This memo covers 7 crystals that contain hafnium. For each, formation energy, effective electron mass and band gap were calculated with rev-vdW-DF2, using Quantum ESPRESSO.

```
crystal              formation energy (eV/atom)  electron mass (mₑ)  band gap (eV)
HfSn4Se10 (P-3m1)                         -0.54                0.39            0.4
HfPtSe2S2 (Pm)                            -0.92                0.51            0.5
ZrHfPtSe6 (R3)                            -0.96                0.63            0.6
ZrHfSn2Se4S4 (P3m1)                       -1.01                0.52            0.5
HfCdCl6 (R-3m)                            -1.63                1.27            3.7
Zr3HfS8 (R-3m)                            -1.70                0.45            0.7
ZrHf2S6 (P-3m1)                           -1.72                0.62            0.8
```

The effective electron mass ranges from 0.39 mₑ for HfSn4Se10 to 1.27 mₑ for HfCdCl6. Sorting by band gap roughly sorts by effective electron mass too. A larger band gap mostly means a larger effective electron mass. Compare Zr3HfS8 and ZrHfSn2Se4S4. Band gap: 0.7 eV and 0.5 eV. Effective electron mass: 0.45 mₑ and 0.52 mₑ. So Zr3HfS8 has the larger band gap but the smaller effective electron mass. Grouped by whether they contain selenium: mean effective electron mass is 0.51 mₑ for the 4 that do and 0.78 mₑ for those that do not.